### Calculated change in volume per atom and distance to the site's neighbours of point defects in crystals that contain silicon

For 16 point defects in crystals that contain silicon, the change in volume per atom and distance to the site's neighbours below were computed with r2SCAN using GPAW.

| crystal | crystal structure | defect | change in volume (%) | mean distance to neighbours (Å) |
|---|---|---|---|---|
| NiSi | P2_13 | 25% Al | 11.327 | 2.52 |
| MoSi | P2_13 | 25% Ga | 2.226 | 2.82 |
| Ti3IrSi4 | Pm | 25% Ga | 2.014 | 2.61 |
| Si4Ge3Sn5 | P3m1 | 20% Sb | 1.528 | 2.75 |
| SiC | P6_3mc | Li-doped, cell of 32 atoms | 1.428 | 2.11 |
| Si3Ge5 | P3m1 | 20% Al | 0.969 | 2.50 |
| SiSn | P-3m1 | 25% P | 0.702 | 2.60 |
| Co2NiSi6 | P-3m1 | 25% Fe | 0.297 | 2.31 |
| WMoSi4 | P2 | 8.33% P | 0.238 | 2.62 |
| MoSi2 | P6_222 | 5.56% P | 0.148 | 2.62 |
| Si7Ge | P-43m | Ga-doped, cell of 32 atoms | 0.133 | 2.40 |
| NbSiC2 | Pm | 20% Ta | -0.093 | 2.15 |
| Si7SnC8 | Cm | 12.5% N | -0.566 | 1.96 |
| Si4PbC5 | I-4 | 20% N | -0.926 | 1.95 |
| Hf2Si3C5 | R3m | Ta-doped, cell of 30 atoms | -1.086 | 2.05 |
| NiSi2 | fluorite | 25% Co | -1.778 | 2.31 |

MoSi with 25% Ga has the largest distance to the site's neighbours in the table, 2.82 Å, and Si4PbC5 with 20% N the smallest, 1.95 Å. In most pairs of crystals, the one with the larger distance to the site's neighbours also has the larger change in volume per atom. MoSi2 with 5.56% P goes against this: its distance to the site's neighbours is larger than that of Li-doped SiC (2.62 Å against 2.11 Å), yet its change in volume per atom is smaller (0.148 % against 1.428 %). The 5 crystals that contain carbon have a mean distance to the site's neighbours of 2.04 Å, the others one of 2.55 Å. With distance to the site's neighbours 2.52 Å for NiSi with 25% Al and 2.50 Å for Si3Ge5 with 20% Al, the two are close, yet their changes in volume per atom differ clearly: 11.327 % against 0.969 %.